Summary of band gap, density and lattice parameter a for crystals of space group R3m that contain sulfur

Below are the band gap, density and lattice parameter a of 6 crystals of space group R3m that contain sulfur, as calculated using r2SCAN in the unnamed code.

```
crystal  band gap (eV)  density (g/cm³)   a (Å)
CuCSN            2.383             2.98  3.7882
ZnS              2.762             4.13  3.8069
MgZnS2           3.012             3.03  3.9009
CdS              1.612             4.72  4.1625
CdHgS2           0.511             6.09  4.1781
HgS              0.000             7.41  4.1943
```

At the top of the range for lattice parameter a is HgS, with 4.1943 Å. At the bottom is CuCSN, with 3.7882 Å. The data suggest that the lattice parameter a is generally larger for crystals with a higher density. ZnS and MgZnS2 are an exception: the density of ZnS is higher (4.13 g/cm³ against 3.03 g/cm³), but its lattice parameter a of 3.8069 Å is smaller than that of MgZnS2 (3.9009 Å). In the series ZnS 3.8069 Å, CdS 4.1625 Å, HgS 4.1943 Å, one element is replaced by the next one down its group, and the lattice parameter a increases every time.